For 7 crystals that contain niobium, the table gives the minimum optical phonon frequency and Poisson's ratio. These are calculated values, obtained with MACE-MPA-0 in MACE 0.3.16.

```
crystal          min. optical phonon at Γ (cm⁻¹)  Poisson's ratio
TaNb3P4 (Pmm2)                                82             0.26
Lu2TaNbO8 (P2)                                85             0.29
HfNb2NiSi4 (Pm)                               87             0.33
TaNb4N5 (Amm2)                                87             0.31
Hf2Ti2NbN5 (Cm)                               99             0.31
NbGaO4 (I-4m2)                               110             0.37
NbWMo2 (P2/m)                                150             0.34
```

Of all entries, NbWMo2 has the highest minimum optical phonon frequency (150 cm⁻¹) and TaNb3P4 has the lowest minimum optical phonon frequency (82 cm⁻¹). The Poisson's ratio mostly follows the minimum optical phonon frequency. Crystals whose minimum optical phonon frequency is higher generally show a higher Poisson's ratio. A case that breaks the pattern is Hf2Ti2NbN5. Its minimum optical phonon frequency of 99 cm⁻¹ is higher than the 87 cm⁻¹ of HfNb2NiSi4, and yet its Poisson's ratio, at 0.31, is lower than the 0.33 of HfNb2NiSi4. If you separate out the 3 crystals that contain tantalum, their mean minimum optical phonon frequency comes to 85 cm⁻¹. The remaining crystals have a mean of 112 cm⁻¹.